### Calculated change in volume per atom, maximum atomic spin moment, distance to the site's neighbours and maximum gap near the Fermi level of point defects in crystals that contain oxygen

The change in volume per atom, maximum atomic spin moment, distance to the site's neighbours and maximum gap near the Fermi level listed here for 11 point defects in crystals that contain oxygen are calculated values (rev-vdW-DF2, VASP 6.6.1).

| crystal | crystal structure | defect | change in volume (%) | max. spin moment of an atom (μB) | mean distance to neighbours (Å) | max. gap near the Fermi level (eV) |
|---|---|---|---|---|---|---|
| MnH2O2 | C2/m | Bi-doped, cell of 30 atoms | 7.67 | 4.473 | 2.50 | 0.220 |
| Li2O | antifluorite | Cd-doped, cell of 48 atoms | 5.82 | 0.184 | 2.32 | 3.084 |
| MoO3 | P2_1/m | 16.7% N | 1.77 | 0.543 | 1.83 | 0.792 |
| NiH2O2 | P-3m1 | 8.33% N, +0.75% biaxial strain in the (0001) plane | 0.55 | 1.584 | 1.03 | 0.217 |
| WMoO6 | Pm | Ta-doped, cell of 32 atoms | 0.51 | 0.474 | 1.95 | 1.225 |
| ZnPb2O3 | P4mm | 12.5% In | -0.64 | 0.236 | 2.23 | 1.038 |
| Bi2SeO5 | Aem2 | Ge-doped, cell of 32 atoms | -0.94 | 0.327 | 1.84 | 1.374 |
| PbO | P4/nmm | 12.5% Ag | -1.51 | 0.363 | 2.14 | 0.698 |
| BiIO | P4/nmm | Ge-doped, cell of 24 atoms | -1.66 | 0.288 | 2.01 | 0.860 |
| MgSnO3 | R3m | Al-doped, +2% biaxial strain in the (0001) plane, cell of 35 atoms | -2.20 | 0.157 | 2.04 | 0.443 |
| TlSbO2 | P4mm | 25% Zn, −2.25% biaxial strain in the (001) plane | -2.91 | 0.139 | 2.08 | 0.588 |

No crystal in the table exceeds Bi-doped MnH2O2 in change in volume per atom (7.67 %), and none falls below TlSbO2 with 25% Zn (-2.91 %). Sorting by change in volume per atom roughly sorts by maximum atomic spin moment as well, with larger maximum atomic spin moments mostly among crystals of larger change in volume per atom. Not every pair fits. Although the change in volume per atom of Cd-doped Li2O is larger than that of PbO with 12.5% Ag (5.82 %, -1.51 %), its maximum atomic spin moment, 0.184 μB, is smaller than the 0.363 μB of PbO with 12.5% Ag.